## Crystals of space group P-42m: lattice parameter c, effective electron mass and elastic constant C13

Values of lattice parameter c, effective electron mass and elastic constant C13 were computed with r2SCAN in the unnamed code for 6 crystals of space group P-42m. They are listed below.

| crystal | c (Å) | electron mass (mₑ) | C13 (GPa) |
|---|---|---|---|
| CaAl2Te4 | 7.222 | 0.2 | 18.2 |
| ScAlIn2N4 | 4.739 | 0.2 | 133.4 |
| Ga4SbAs2P | 5.726 | 0.1 | 47.9 |
| Al2CdTe4 | 6.393 | 0.2 | 22.8 |
| Al4SbAs2P | 5.749 | 0.2 | 53.1 |
| ScAlGa2N4 | 4.520 | 0.3 | 149.0 |

Crystals with a larger lattice parameter c mostly have a lower elastic constant C13. One exception is Al4SbAs2P. Its lattice parameter c is larger than that of Ga4SbAs2P (5.749 Å against 5.726 Å), but its elastic constant C13, 53.1 GPa, is higher than that of Ga4SbAs2P, 47.9 GPa. ScAlGa2N4 has the highest elastic constant C13 (149.0 GPa) and CaAl2Te4 the lowest (18.2 GPa).